## Computed change in volume per atom and distance to the site's neighbours for a set of selenium-doped crystals

The table below summarises the change in volume per atom and distance to the site's neighbours of 16 selenium-doped crystals. All values were obtained from PBEsol calculations performed in VASP 6.6.1.

| crystal | crystal structure | defect | change in volume (%) | mean distance to neighbours (Å) |
|---|---|---|---|---|
| SrSiO3 | P-1 | Se-doped, cell of 30 atoms | 8.23 | 2.159 |
| Si2GeN4 | Imma | Se-doped, cell of 28 atoms | 6.56 | 2.299 |
| YVO4 | I4_1/a | Se-doped, cell of 24 atoms | 6.03 | 2.270 |
| TiN | I4/mmm | Se-doped, −0.75% biaxial strain in the (001) plane, cell of 32 atoms | 2.43 | 2.326 |
| NiS2 | Pa-3 | Se-doped, cell of 24 atoms | 1.21 | 2.350 |
| Ga5InSb4As2 | P3m1 | Se-doped, cell of 36 atoms | 1.06 | 2.654 |
| Al2CdS4 | spinel | Se-doped, cell of 28 atoms | 1.04 | 2.532 |
| GaIn4As5 | R3m | Se-doped, cell of 40 atoms | 0.95 | 2.692 |
| Ga3As2N | P3m1 | Se-doped, cell of 24 atoms | 0.82 | 2.489 |
| CdS | zinc blende | Se-doped, cell of 32 atoms | 0.81 | 2.621 |
| Cs2WCl6 | Fm-3m | Se-doped, cell of 36 atoms | 0.77 | 2.295 |
| SbAsTe2S | R3m | Se-doped, cell of 35 atoms | 0.69 | 2.929 |
| PbS | rock salt | Se-doped, cell of 32 atoms | 0.67 | 3.003 |
| Sn2Sb2Te5 | Cm | Se-doped, cell of 36 atoms | -0.73 | 2.978 |
| PdPtTe4 | P-3m1 | Se-doped, cell of 24 atoms | -1.05 | 2.589 |
| HgCdTe2 | P-4m2 | Se-doped, cell of 32 atoms | -1.13 | 2.681 |

The largest change in volume per atom in the table belongs to Se-doped SrSiO3 (8.23 %), and the smallest to Se-doped HgCdTe2 (-1.13 %). The change in volume per atom and the distance to the site's neighbours broadly move in opposite directions: where the former is larger, the latter is usually smaller.

One exception is Se-doped Ga5InSb4As2 relative to Se-doped Cs2WCl6. The change in volume per atom is 1.06 % for Se-doped Ga5InSb4As2 and 0.77 % for Se-doped Cs2WCl6, but the distance to the site's neighbours of Se-doped Ga5InSb4As2, 2.654 Å, is larger than the 2.295 Å of Se-doped Cs2WCl6. A further exception is found for Se-doped GaIn4As5 and Se-doped PdPtTe4: Se-doped GaIn4As5 has the larger change in volume per atom of the two (0.95 % against -1.05 %), yet its distance to the site's neighbours (2.692 Å) is larger than that of Se-doped PdPtTe4 (2.589 Å). The 4 crystals that contain tellurium have a mean change in volume per atom of -0.55 %, compared with 2.55 % for the remainder.